**Table of effective electron mass and band gap for crystals of four elements**

Listed here are 13 crystals of four elements, each with its effective electron mass and band gap as calculated in GPAW at the GLLB-SC level. Before these calculations, all structures were relaxed with HSE06.

| crystal | structure | electron mass (mₑ) | band gap (eV) |
|---|---|---|---|
| SiSnPb2P4 | I-4 | 0.34 | 0.5 |
| Cs2AgBiCl6 | Fm-3m | 0.37 | 3.4 |
| SiGe2Sn3N8 | Cm | 0.18 | 1.8 |
| Cd2SiGeP4 | I-4 | 0.26 | 2.2 |
| ZnCdPbSe3 | P3m1 | 0.23 | 2.0 |
| MgPb2SeS2 | P-3m1 | 0.30 | 1.0 |
| Ga4Si2SeS | I-4 | 0.29 | 2.0 |
| HgPb2SeS2 | P-3m1 | 0.24 | 0.7 |
| ZnBePbSe3 | P3m1 | 0.62 | 1.2 |
| Cd2Si2Sb3As | C2 | 0.05 | 0.6 |
| MgGeSbAs | I2_12_12_1 | 0.09 | 1.0 |
| ZnSnPbSe3 | P3m1 | 0.61 | 1.5 |
| GaBAsP | R3m | 0.31 | 1.2 |

The band gap does not follow the effective electron mass in any recognisable pattern across this set. Averaged over the 3 crystals that contain zinc, the effective electron mass is 0.49 mₑ, compared with 0.24 mₑ for the rest. The effective electron mass ranges from 0.05 mₑ for Cd2Si2Sb3As up to 0.62 mₑ for ZnBePbSe3.